Calculated values of ionisation energy, electron affinity and band gap for films with (11-20) faces

Listed below are 10 films with (11-20) faces. For each, the ionisation energy, electron affinity and band gap were obtained by calculation with RPBE in VASP. The crystal structures had previously been relaxed with PBE.

| crystal | crystal structure | film | ionisation energy (eV) | electron affinity (eV) | band gap (eV) |
|---|---|---|---|---|---|
| Rb2SnF6(11-20) | P-3m1 | 9.3 Å | 8.007 | 3.02 | 5.0 |
| Pb2TeSe(11-20) | R-3m | 9.0 Å | 4.710 | 3.60 | 1.1 |
| GaAlSb2(11-20) | R3m | 4.4 Å | 4.905 | 3.69 | 1.2 |
| AlGa2N3(11-20) | P3m1 | 9.5 Å | 5.527 | 3.74 | 1.8 |
| SiGe2Pb(11-20) | R3m | 4.2 Å | 4.628 | 4.20 | 0.4 |
| PbAs2O6(11-20) | P-31m | 7.5 Å | 7.157 | 4.22 | 2.9 |
| SiGe2C(11-20) | P3m1 | 7.2 Å | 4.637 | 4.40 | 0.2 |
| GaInSbAs(11-20) | R3m | 6.6 Å | 4.691 | 4.44 | 0.3 |
| AlInCdO4(11-20) | R3m | 8.4 Å | 5.662 | 4.45 | 1.2 |
| AlInO3(11-20) | R3c | 10.4 Å | 6.453 | 4.63 | 1.8 |

The largest band gap in the table belongs to Rb2SnF6(11-20), with 5.0 eV, and the smallest to SiGe2C(11-20), with 0.2 eV. Crystals with a higher ionisation energy tend to have a larger band gap as well. The tendency does not hold for SiGe2C(11-20) and SiGe2Pb(11-20). With an ionisation energy of 4.637 eV, SiGe2C(11-20) exceeds SiGe2Pb(11-20) (4.628 eV), but the band gap of SiGe2C(11-20), 0.2 eV, is smaller than that of SiGe2Pb(11-20), 0.4 eV.